The calculations used PW91 as implemented in FLEUR MaX-R8.1. They were carried out for 13 crystals that contain copper. The table gives the resulting degree of spin polarisation near the Fermi level, net spin moment per atom and density of states near the Fermi level. The calculations used structures relaxed earlier with PBE. The column of mean atomic mass was not calculated. It is derived from each formula.

| crystal | degree of spin polarisation (%) | net moment per atom (μB) | mean atomic mass (u) | DOS within 0.2 eV of the Fermi level (states/eV per atom) |
|---|---|---|---|---|
| MnAl2Cu (P4/mmm) | 4 | 0.538 | 43.11 | 0.414 |
| MnFeNiCu (Pmmm) | 15 | 1.560 | 58.26 | 0.923 |
| NiCu (C2/m) | 42 | 0.104 | 61.12 | 1.084 |
| Co2Cu4PdPt (P4mm) | 50 | 0.482 | 84.19 | 0.743 |
| Fe2Ni5Cu (Pmmm) | 53 | 1.113 | 58.59 | 0.746 |
| AlCo2Cu (P3m1) | 57 | 0.752 | 52.10 | 0.855 |
| Zn4FeCu (P6/mmm) | 59 | 0.376 | 63.49 | 0.534 |
| CoCu (WC type) | 65 | 0.827 | 61.24 | 0.974 |
| Co2Ni3Cu2 (R3m) | 65 | 0.721 | 60.15 | 1.032 |
| Co3Cu (R-3m) | 68 | 1.212 | 60.09 | 1.015 |
| Co3Ni2Cu (P-3m1) | 68 | 1.012 | 59.62 | 1.089 |
| Co3Cu (Cu3Au type) | 72 | 1.294 | 60.09 | 1.094 |
| Co3Cu2 (P-3m1) | 82 | 1.007 | 60.78 | 1.322 |

Where the degree of spin polarisation near the Fermi level is higher, the density of states near the Fermi level is mostly higher too. Zn4FeCu does not fit this pattern when set beside MnFeNiCu. Its degree of spin polarisation near the Fermi level is higher, 59 % against 15 %. Its density of states near the Fermi level is lower, 0.534 states/eV per atom against 0.923 states/eV per atom. The 8 crystals that contain cobalt have a mean degree of spin polarisation near the Fermi level of 66 %. The others have a mean of 35 %.